The table below lists the gap between filled and empty levels and maximum shift of a host atom of 17 point defects in crystals that contain sulfur, all calculated with rev-vdW-DF2 in VASP 6.6.1.

```
crystal	crystal structure	defect	gap between filled and empty levels (eV)	max. shift of a host atom (Å)
HfSnS4	P3m1	Hf-on-Sn antisite, cell of 24 atoms	0.489	0.027
Zr2HfS6	P-3m1	Zr vacancy, cell of 35 atoms	0.956	1.242
Ga2SeS	P-6m2	Ga interstitial, cell of 33 atoms	0.000	0.248
WMoTe3S	P-3m1	W-on-Te antisite (site 1 of 3), cell of 36 atoms	0.000	0.205
W2Se3S	P-3m1	W-on-Se antisite (site 1 of 3), cell of 36 atoms	0.000	0.097
TiSnSe2S2	P3m1	Sn-on-Se antisite (next to 3 Sn), cell of 24 atoms	0.000	0.431
Ga8Te2Se3S3	P1	Te vacancy (site 2 of 2), cell of 31 atoms	0.247	0.386
Mo4Te5SeS2	Pm	Te vacancy (site 4 of 5), cell of 23 atoms	0.000	0.127
Ge2TeS	R3m	Ge-on-Te antisite, cell of 28 atoms	0.000	0.288
GeSb2S4	R3m	Sb vacancy (site 1 of 2), cell of 27 atoms	0.000	0.735
W3Se2S4	Cm	W vacancy (next to 5 S and 1 Se), cell of 26 atoms	0.000	0.178
Mo4Te6SeS	Pm	Te vacancy (site 3 of 6), cell of 23 atoms	0.000	0.083
Mo4Te3SeS4	Cm	Te-on-S antisite (site 2 of 4), cell of 24 atoms	0.630	0.156
Mo2TeS3	Pmn2_1	Mo vacancy (next to 3 S and 3 Te), cell of 23 atoms	0.040	0.366
WMoSe3S	P3m1	Mo interstitial, cell of 25 atoms	0.000	1.025
SbS	P-3m1	Sb-on-S antisite (site 3 of 3), cell of 36 atoms	0.000	0.202
Bi3SbTe4S2	R3m	Te-on-Bi antisite (site 1 of 3), cell of 30 atoms	0.000	0.193
```

Among the crystals listed, the Zr vacancy in Zr2HfS6 has the largest maximum shift of a host atom, at 1.242 Å, while the Hf-on-Sn antisite in HfSnS4 has the smallest, at 0.027 Å. The gaps between filled and empty levels and maximum shifts of a host atom listed here do not follow each other in any evident way.